### Point defects in crystals that contain copper: distance to the site's neighbours, maximum atomic spin moment and change in volume per atom

This table gives 12 point defects in crystals that contain copper with their distance to the site's neighbours, maximum atomic spin moment and change in volume per atom, calculated in the unnamed plane-wave code with HSE06.

```
crystal     crystal structure                      defect  mean distance to neighbours (Å)  max. spin moment of an atom (μB)  change in volume (%)
Cu2ZnSnSe4                I-4   W-doped, cell of 40 atoms                            2.436                               1.3                -0.781
InCuSe2                 I-42d                      25% Ni                            2.449                               1.0                -0.512
Cu2ZnSnS4                 I-4  Fe-doped, cell of 32 atoms                            2.361                               3.5                 0.141
CuPN2                   I-42d  Pd-doped, cell of 64 atoms                            2.198                               0.7                 0.762
CuRh2Si               Heusler  Mn-doped, cell of 32 atoms                            2.542                               4.2                 0.779
CuInS2                  I-42d  Cr-doped, cell of 40 atoms                            2.468                               4.0                 0.799
Cu                        fcc                      3.7% V                            2.604                               2.5                 1.292
CsCuC2               P4_2/mmc   P-doped, cell of 32 atoms                            1.619                               0.3                 1.377
Cu2HgSiTe4              I-42m  Bi-doped, cell of 40 atoms                            3.037                               0.3                 1.416
ZnCu2GeS4               I-42m                       5% Cl                            2.545                               0.2                 1.420
Cu3Sn                P6_3/mmc                    8.33% Mn                            2.765                               4.3                 2.238
Cu2AgPS4               Pmn2_1  Pb-doped, cell of 32 atoms                            2.758                               0.2                 5.170
```

The largest distance to the site's neighbours belongs to Bi-doped Cu2HgSiTe4 (3.037 Å), the smallest distance to the site's neighbours to P-doped CsCuC2 (1.619 Å). On the whole, distance to the site's neighbours follows change in volume per atom: the larger the change in volume per atom, the larger the distance to the site's neighbours, with exceptions. One exception: the change in volume per atom of P-doped CsCuC2 is larger than that of InCuSe2 with 25% Ni, 1.377 % against -0.512 %, yet its distance to the site's neighbours, 1.619 Å, is smaller than 2.449 Å.